### Computed formation energy, shear modulus and Debye temperature for crystals of space group Fmm2

This table gives calculated formation energy, shear modulus and Debye temperature for 10 crystals of space group Fmm2. The calculations used PET-OMat-S and were run in UPET.

| crystal | formation energy (eV/atom) | shear modulus (GPa) | elastic Debye temperature (K) |
|---|---|---|---|
| Ta3NbSi2 | -0.57 | 109 | 398 |
| PtIr7 | 0.11 | 98 | 290 |
| Co7Pt | -0.03 | 93 | 428 |
| VPdPt | -0.43 | 89 | 352 |
| TiTaAl9W | -0.30 | 89 | 515 |
| Al2GaIn5Sb2P6 | -0.26 | 30 | 289 |
| In2CdSnAs2P2 | -0.17 | 27 | 255 |
| Al6Ag2As3PTe4 | -0.41 | 21 | 243 |
| AlCu2Sn3 | 0.04 | 19 | 202 |
| Na3SbSe2S2 | -0.76 | 9 | 182 |

Across the table, the shear modulus is usually higher where the Debye temperature is higher. Against this tendency, the shear modulus of TiTaAl9W is lower than that of PtIr7, 89 GPa as opposed to 98 GPa, even though TiTaAl9W has the higher Debye temperature of the two (515 K as opposed to 290 K). Among these crystals, Ta3NbSi2 shows the highest shear modulus (109 GPa), while Na3SbSe2S2 shows the lowest (9 GPa). Averaged over the 3 crystals that contain platinum, the shear modulus is 93 GPa. The remaining crystals give a mean of 43 GPa. In terms of Debye temperature, PtIr7 (290 K) and Al2GaIn5Sb2P6 (289 K) are almost indistinguishable. Their shear modulus, however, is 98 GPa and 30 GPa respectively.